**Data brief: distance to the site's neighbours and density of states near the Fermi level of gallium-doped crystals**

This brief covers 11 gallium-doped crystals. For each, it gives distance to the site's neighbours and density of states near the Fermi level. The values come from PBEsol calculations run in VASP 6.6.1.

```
crystal   crystal structure                      defect  mean distance to neighbours (Å)  DOS within 0.4 eV of the Fermi level (states/eV per atom)
YZn               CsCl type  Ga-doped, cell of 32 atoms                           3.0479                                                      0.894
BiSb3                   R3m  Ga-doped, cell of 28 atoms                           2.9721                                                      0.285
TaNbAl6                C2/m  Ga-doped, cell of 24 atoms                           2.8134                                                      0.168
Al5Mo                P6_322  Ga-doped, cell of 36 atoms                           2.7864                                                      0.207
Al10WMo                P312  Ga-doped, cell of 36 atoms                           2.7773                                                      0.189
ScAgGe                P-62m  Ga-doped, cell of 27 atoms                           2.7623                                                      0.283
Ti8Si7Ge               Fmmm  Ga-doped, cell of 32 atoms                           2.7437                                                      0.607
Ge3Sn                  P3m1  Ga-doped, cell of 36 atoms                           2.5388                                                      0.135
HfN               rock salt  Ga-doped, cell of 32 atoms                           2.1728                                                      0.296
TiIrO4                 Cmmm  Ga-doped, cell of 24 atoms                           1.9765                                                      0.354
SrFeO2               P4/mmm  Ga-doped, cell of 32 atoms                           1.9652                                                      0.399
```

No clear trend links the distance to the site's neighbours to the density of states near the Fermi level here.